The minimum direct gap and ionisation energy shown here for 9 films with (11-20) faces were not measured but calculated, with r2SCAN+D4 as implemented in VASP. Structural relaxation had been carried out separately, with PBEsol, prior to these calculations.

| crystal | crystal structure | film | minimum direct gap (eV) | ionisation energy (eV) |
|---|---|---|---|---|
| CaLi4MgSi2(11-20) | R3m | 6.7 Å | 0.4 | 3.53 |
| BaAg2S2(11-20) | P-3m1 | 8.6 Å | 1.5 | 4.12 |
| AlGa4Sb5(11-20) | R3m | 8.7 Å | 1.3 | 4.77 |
| Al4C3(11-20) | R-3m | 8.3 Å | 1.4 | 4.91 |
| InAlSb2(11-20) | P3m1 | 4.5 Å | 1.7 | 5.39 |
| Al3InN4(11-20) | P3m1 | 8.0 Å | 1.8 | 5.50 |
| GaInN2(11-20) | P3m1 | 6.7 Å | 1.2 | 5.64 |
| Al2AsP(11-20) | R3m | 7.9 Å | 1.9 | 5.85 |
| LiAlO2(11-20) | R-3m | 8.4 Å | 4.2 | 6.09 |

In most cases, a higher ionisation energy was accompanied by a larger minimum direct gap. A comparison of GaInN2(11-20) and BaAg2S2(11-20) gave a contrary result: GaInN2(11-20) had a higher ionisation energy (5.64 eV, against 4.12 eV for BaAg2S2(11-20)), but its minimum direct gap was smaller (1.2 eV, against 1.5 eV).

The largest minimum direct gap in the table was found for LiAlO2(11-20) (4.2 eV), the smallest for CaLi4MgSi2(11-20) (0.4 eV). For the rest of the table the mean minimum direct gap was 1.0 eV, whereas for the 6 crystals that contain aluminium it was 2.0 eV.